Calculations with rev-vdW-DF2 in VASP supply the band gap and formation energy of the 20 crystals of space group Cm gathered in the following table. Unlike the other columns, the mean atomic mass comes from the formula, not from the calculations.

```
crystal       band gap (eV)  formation energy (eV/atom)  mean atomic mass (u)
Pt8Te3Se5              0.00                       -0.28                146.14
Hf2TeSeS2              0.00                       -1.39                104.61
WSnS4                  0.00                       -0.44                 71.80
Nb2PdSe3S3             0.00                       -0.86                 69.48
NbW3SeS7               0.00                       -0.98                 78.98
NbW3S8                 0.00                       -1.03                 75.08
ZrSn3Te8               0.00                       -0.28                122.35
Bi3SbSe4S2             0.18                       -0.39                112.87
Ga2InTeSe2             0.25                       -0.43                 89.97
GaSb3Te2SeS3           0.27                       -0.28                 86.54
Sb4Te4SeS              0.29                       -0.17                110.85
BiSbSe2S               0.35                       -0.35                104.15
GaIn3S4                0.67                       -0.61                 67.80
Mo2SeS3                0.81                       -0.95                 61.18
YAl3B2N6               0.95                       -1.01                 22.96
ZnPbS2                 1.12                       -0.57                 84.17
MgSn3O4                1.26                       -1.59                 55.55
AlB4N5                 1.94                       -1.16                 14.03
InB5N6                 2.31                       -0.89                 21.08
Be2BrCl3               5.87                       -1.49                 34.05
```

The formation energy ranges from -1.59 eV/atom for MgSn3O4 to -0.17 eV/atom for Sb4Te4SeS. In general, a higher mean atomic mass goes together with a higher formation energy, though not in every case. For Hf2TeSeS2, the mean atomic mass of 104.61 u exceeds the 67.80 u of GaIn3S4, yet its formation energy is lower, -1.39 eV/atom against -0.61 eV/atom, contrary to the trend. The 4 crystals that contain antimony have a mean formation energy of -0.30 eV/atom, the others one of -0.87 eV/atom. For Hf2TeSeS2 and BiSbSe2S, the mean atomic mass is close (104.61 u and 104.15 u), whereas the formation energy is not (-1.39 eV/atom and -0.35 eV/atom).